# A comparison of crystals of space group R-3m by minimum direct gaps

My calculations with PBEsol in FLEUR MaX-R8.1 gave the minimum direct gaps of the 14 crystals of space group R-3m shown in the table. The crystal structures used here had already been relaxed with HSE06. The column with the mean atomic mass only depends on the formula, so it is not a calculated result.

```
crystal  minimum direct gap (eV)  mean atomic mass (u)
CuScO2                     2.213                    35
LiInS2                     1.836                    46
Li4IN                      1.907                    28
LiInO2                     2.541                    38
InAgO2                     0.990                    64
NaScO2                     1.965                    25
GaAgO2                     1.794                    52
BaSnF6                     5.109                    46
SrZrN2                     0.693                    52
ScAuTe2                    0.710                   124
LiInSe2                    1.062                    70
ScAgO2                     2.756                    46
BaSiF6                     7.551                    35
ScAuO2                     1.860                    68
```

Of all the crystals in the table, BaSiF6 has the largest minimum direct gap (7.551 eV) and SrZrN2 the smallest (0.693 eV). Crystals with a higher mean atomic mass mostly have a smaller minimum direct gap, though this is a tendency and not a strict rule. An example that breaks the pattern is BaSnF6 compared with Li4IN. Its mean atomic mass (46 u) is higher than that of Li4IN (28 u), and still its minimum direct gap (5.109 eV) is larger than the 1.907 eV of Li4IN.